## Worked example: minimum optical phonon frequency and mean nearest-neighbour distance of crystals that contain barium

The table below lists the minimum optical phonon frequency and mean nearest-neighbour distance of 20 crystals that contain barium, all calculated with PBEsol in Quantum ESPRESSO.

```
crystal             structure  min. optical phonon at Γ (cm⁻¹)  mean nearest-neighbour distance (Å)
Ba2ZrTiO6              P4/mmm                           -312.1                                2.177
CsBaH3       cubic perovskite                           -266.7                                2.774
BaMgAg2P2O8             P-3m1                           -171.5                                1.795
BaTiO3                   P4mm                           -116.4                                2.086
BaCuF3       cubic perovskite                           -103.8                                2.271
BaSrBi                 I4/mmm                           -100.9                                3.425
Ba2CdWO6                Fm-3m                            -97.8                                2.161
BaHf2SnO6                Pmm2                             28.1                                2.158
Ba3SnO                  Pm-3m                             40.9                                2.927
Ba2AgSb               Heusler                             54.7                                3.541
Ba2AuP                Heusler                             64.8                                3.360
BaSr2O3                 P-3m1                             67.5                                2.607
Ba2BeN2                I4/mmm                             70.0                                2.004
Ba2TeS                   R-3m                             72.2                                3.271
BaSr2S3                 P-3m1                             75.2                                3.027
Ba2ScNbO6                Amm2                             90.1                                2.134
Ba2RuH6                 Fm-3m                             99.1                                1.966
BaCuAs                  P-6m2                             99.9                                2.765
Ba2ZnMoO6               Fm-3m                            115.1                                2.128
Ba2TaAlO6               Fm-3m                            138.1                                2.139
```

In this table there is no clear relation between the mean nearest-neighbour distance and the minimum optical phonon frequency. With mean nearest-neighbour distances of 2.161 Å and 2.139 Å, Ba2CdWO6 and Ba2TaAlO6 are close in mean nearest-neighbour distance. Their minimum optical phonon frequencies, however, are -97.8 cm⁻¹ and 138.1 cm⁻¹ respectively. Before going further, check the phonon frequencies in the table for negative values. By convention these denote imaginary frequencies, which show that the structure is not stable as it stands.